The table below lists the distance to the site's neighbours and change in volume per atom of 8 point defects in crystals that contain titanium, all calculated with MACE-MPA-0 in MACE 0.3.16.

| crystal | crystal structure | defect | mean distance to neighbours (Å) | change in volume (%) |
|---|---|---|---|---|
| TiNbN2 | I4_1/amd | 6.25% S | 2.37 | 3.5 |
| TiO2 | Pbcn | N-doped, cell of 24 atoms | 1.96 | 0.6 |
| Zr2Ti3N5 | R-3m | 20% O | 2.25 | 1.2 |
| BaEuTi2O6 | P4/mmm | 8.33% N | 1.91 | 1.7 |
| TiSi | Pnma | 25% Bi | 2.81 | 12.0 |
| Ti2C | Fd-3m | 12.5% B | 2.17 | 0.9 |
| HfTiO4 | Pmma | Nb-doped, cell of 24 atoms | 2.04 | 2.1 |
| YTiSi | P4/nmm | 12.5% V | 2.71 | −0.9 |

No clear trend links the change in volume per atom to the distance to the site's neighbours among the entries listed. Averaged over the 3 crystals that contain oxygen, the distance to the site's neighbours is 1.97 Å. For the remaining crystals the mean is 2.46 Å.